Crystals of space group P4/mbm that contain lead: lattice parameter a, net spin moment per atom and formation energy

Here we look at 6 crystals of space group P4/mbm that contain lead. Their lattice parameter a, net spin moment per atom and formation energy were calculated with PBE+U in VASP and are given in the table. We list the mean atomic mass for reference. It is worked out from the formula, not from the calculations.

| crystal | a (Å) | mean atomic mass (u) | net moment per atom (μB) | formation energy (eV/atom) |
|---|---|---|---|---|
| Gd2Au2Pb | 8.197 | 183 | 2.908 | -0.75 |
| Gd2Ag2Pb | 8.222 | 147 | 2.949 | -0.34 |
| Gd2Ge2Pb | 7.696 | 133 | 0.000 | -0.64 |
| Gd2Cu2Pb | 7.557 | 130 | 0.000 | -0.33 |
| Gd2Co2Pb | 7.475 | 128 | 2.513 | -0.20 |
| BaGd2PbO5 | 6.823 | 82 | 1.556 | -2.81 |

On the whole, the lattice parameter a goes up with the mean atomic mass: where the mean atomic mass is higher, the lattice parameter a tends to be larger too. Not every pair fits. Gd2Au2Pb has a mean atomic mass of 183 u and Gd2Ag2Pb one of 147 u, so the mean atomic mass of Gd2Au2Pb is higher, but the lattice parameter a of Gd2Au2Pb is smaller: 8.197 Å, compared with 8.222 Å for Gd2Ag2Pb. Gd2Ag2Pb has the largest lattice parameter a here, 8.222 Å, while BaGd2PbO5 has the smallest lattice parameter a, 6.823 Å.